Band gaps of crystals of space group Cm: calculated values

The table below lists the band gaps of 7 crystals of space group Cm, as they were calculated with RPBE in GPAW. Relaxation of the crystal structures had been carried out earlier, with PBE+D3(BJ). The mean atomic mass listed in the table followed from the formula alone, not from the calculations.

| crystal | band gap (eV) | mean atomic mass (u) |
|---|---|---|
| GaIn3Se4 | 0.44 | 91.3 |
| Hf4Te3Se5 | 0.00 | 124.3 |
| W2Se3S | 0.90 | 106.1 |
| WMoO4 | 0.81 | 57.3 |
| W3MoSe5S3 | 0.76 | 94.9 |
| NbW3Se5S3 | 0.00 | 94.6 |
| In6Se5S | 0.48 | 93.0 |

Across these crystals, the band gap did not follow the mean atomic mass in any recognisable way. Although NbW3Se5S3 and In6Se5S hardly differed in mean atomic mass (94.6 u against 93.0 u), they differed clearly in band gap, which was 0.00 eV for NbW3Se5S3 and 0.48 eV for In6Se5S. For the 4 crystals that contain tungsten, the mean band gap was 0.62 eV. For the rest of the table it was 0.31 eV.

Band gaps calculated with RPBE are usually smaller than measured ones.